Data on density of states near the Fermi level, mean nearest-neighbour distance and lattice parameter c for crystals of space group P-62m

For each of 7 crystals of space group P-62m, the table gives density of states near the Fermi level, mean nearest-neighbour distance and lattice parameter c. The values come from calculations with AM05, carried out in VASP.

```
crystal      DOS within 0.2 eV of the Fermi level (states/eV per atom)  mean nearest-neighbour distance (Å)   c (Å)
TaN                                                                0.1                               2.0747  2.8941
Pt2Si                                                              0.2                               2.4216  3.5318
Cu2Si                                                              0.2                               2.4558  2.6245
Ti3Pd3Si2Ge                                                        0.5                               2.5024  3.7411
ZrRuP                                                              0.6                               2.5226  3.7636
ZrRuAs                                                             0.6                               2.5891  3.8826
Sc3Al3Ga2Ni                                                        0.3                               2.6027  4.0023
```

The table shows a tendency for the density of states near the Fermi level to be higher in crystals whose mean nearest-neighbour distance is larger. An exception is Sc3Al3Ga2Ni: its mean nearest-neighbour distance is larger than that of ZrRuP (2.6027 Å against 2.5226 Å), but its density of states near the Fermi level is lower (0.3 states/eV per atom against 0.6 states/eV per atom).